Calculated band gaps of crystals of space group P3m1

We calculate the band gaps of 10 crystals of space group P3m1 with revPBE in FLEUR MaX-R8.1, and the following table reports the results. We take the crystal structures from relaxations carried out beforehand with PBEsol. We derive the mean atomic mass from the formula alone, not from the calculations.

```
crystal      band gap (eV)  mean atomic mass (u)
HfNbSi                 0.0                 99.83
Cu2AgRu                0.0                 84.01
Hf2MoCN2               0.0                 82.16
Ta2V2CrN5              0.0                 58.58
Fe6Si3Ge2Sn            0.0                 56.94
LaYO3                  4.2                 55.16
Al2InAsP2              1.5                 50.94
SiGe                   0.4                 50.36
Y3Sc2InN6              0.5                 46.29
NaLi5Sb2               0.7                 37.65
```

On the whole, the band gap falls as the mean atomic mass rises, although the trend admits exceptions. LaYO3 and Y3Sc2InN6 depart from the trend. With a mean atomic mass of 55.16 u, LaYO3 exceeds Y3Sc2InN6 (46.29 u), yet the band gap of LaYO3, 4.2 eV, is larger than that of Y3Sc2InN6, 0.5 eV.